A comparison of band gaps among crystals of space group P6_3mc that contain nitrogen

Here we give the band gaps for 7 crystals of space group P6_3mc that contain nitrogen. These are calculated values, obtained with LDA in CP2K 2026.2. The atomic positions and cell shapes had already been relaxed with PBE, not with the method used for these calculations. The mean atomic mass column needs no calculation, since it is fixed by the formula of each crystal.

| crystal | mean atomic mass (u) | band gap (eV) |
|---|---|---|
| Ga2InN3 | 49 | 0.4 |
| GaAl3N4 | 26 | 3.4 |
| Sc3GaN4 | 33 | 0.9 |
| GaIn3N4 | 59 | 0.0 |
| AlGa2N3 | 35 | 2.3 |
| ScGa2N3 | 38 | 2.0 |
| MoN | 55 | 0.0 |

Crystals with a larger band gap tend to have a lower mean atomic mass, though not without exceptions. The rule does not hold for every pair. Although AlGa2N3 has the larger band gap (2.3 eV, compared with 0.9 eV for Sc3GaN4), its mean atomic mass of 35 u is higher than the 33 u of Sc3GaN4.